**Calculated density, static permittivity and mean nearest-neighbour distance of crystals of space group Cm**

We have now completed r2SCAN calculations in the unnamed code for 9 crystals of space group Cm, and the table below gives the resulting density, static permittivity and mean nearest-neighbour distance for each of them.

| crystal | density (g/cm³) | static relative permittivity | mean nearest-neighbour distance (Å) |
|---|---|---|---|
| Al4AsP3 | 2.7 | 9.68 | 2.38 |
| B4AsP3 | 3.6 | 8.91 | 1.97 |
| GaIn3Te2S4 | 4.3 | 8.27 | 2.45 |
| Ga4Te2SeS3 | 4.4 | 8.53 | 2.37 |
| Sc2GeSnO7 | 4.4 | 12.25 | 1.87 |
| Ga4AsP3 | 4.4 | 11.86 | 2.37 |
| La4C4SO3 | 4.9 | 17.19 | 2.02 |
| YScAlGaN4 | 5.0 | 22.00 | 2.01 |
| HfTiO4 | 6.1 | 39.12 | 1.91 |

Looking across the table, the density and the static permittivity mostly move together, so that a higher density usually comes with a higher static permittivity. This tendency does not hold everywhere. GaIn3Te2S4 has a higher density than Al4AsP3 (4.3 g/cm³ against 2.7 g/cm³), yet its static permittivity of 8.27 is lower than the 9.68 of Al4AsP3. Taking the mean static permittivity separately, we obtain 22.85 for the 3 crystals that contain oxygen and 11.54 for all others.